Elastic constant C33 and Young's modulus for a set of crystals that contain arsenic

For 9 crystals that contain arsenic we tabulate the elastic constant C33 and Young's modulus. These are computed results, obtained with SevenNet-0 using SevenNet 0.13.0.

<table>
<tr><th>crystal</th><th>structure</th><th>C33 (GPa)</th><th>Young's modulus (GPa)</th></tr>
<tr><td>InAg5AsO6</td><td>P312</td><td>196.6</td><td>80.7</td></tr>
<tr><td>Ga6AsP5</td><td>R3</td><td>127.5</td><td>80.4</td></tr>
<tr><td>YScAl2As4</td><td>I4/mmm</td><td>158.3</td><td>73.5</td></tr>
<tr><td>In6AsP5</td><td>R3</td><td>86.4</td><td>69.6</td></tr>
<tr><td>AlIn6As7</td><td>I-4m2</td><td>62.6</td><td>48.5</td></tr>
<tr><td>CdSiAs2</td><td>I-42d</td><td>66.9</td><td>47.5</td></tr>
<tr><td>GaIn6As7</td><td>R3m</td><td>66.8</td><td>46.6</td></tr>
<tr><td>MgSnAs2</td><td>R3m</td><td>62.0</td><td>34.5</td></tr>
<tr><td>CaInAsSe</td><td>R3m</td><td>59.9</td><td>23.4</td></tr>
</table>

There is a tendency, rather than a strict rule, for a higher elastic constant C33 to accompany a higher Young's modulus. Compare YScAl2As4 with Ga6AsP5. The elastic constant C33 is 158.3 GPa for YScAl2As4 and 127.5 GPa for Ga6AsP5, so YScAl2As4 has the higher elastic constant C33, but its Young's modulus is lower: 73.5 GPa against 80.4 GPa.